In the table I have put together the mean nearest-neighbour distance, work function and surface energy of 8 films with (010) faces. I calculated every value myself in the unnamed plane-wave code at the PBEsol level.

| crystal | crystal structure | film | mean nearest-neighbour distance (Å) | work function (eV) | surface energy (J/m²) |
|---|---|---|---|---|---|
| AlSb(010) | Cm | 8.0 Å | 2.692 | 4.4 | 0.268 |
| NiCuAgSn(010) | P2_1/m | 8.6 Å | 2.587 | 4.6 | 1.106 |
| NiPdGe2(010) | P2_1/m | 3.5 Å | 2.398 | 4.9 | 1.290 |
| TiAl4Co(010) | Amm2 | 9.8 Å | 2.512 | 4.3 | 1.728 |
| WMoSi2Ge2(010) | Amm2 | 9.2 Å | 2.542 | 4.4 | 2.171 |
| Hf2NbVN4(010) | Cm | 7.8 Å | 2.053 | 3.7 | 2.764 |
| UReB4(010) | Cmmm | 9.3 Å | 1.981 | 3.2 | 3.035 |
| CoIr2Ru(010) | Cm | 5.4 Å | 2.496 | 4.8 | 3.453 |

Crystals with a larger mean nearest-neighbour distance mostly have a lower surface energy, though this is a tendency and not a strict rule. For WMoSi2Ge2(010) and NiPdGe2(010), the relation is reversed. The mean nearest-neighbour distance of WMoSi2Ge2(010) is larger (2.542 Å against 2.398 Å), but its surface energy is higher (2.171 J/m² against 1.290 J/m²).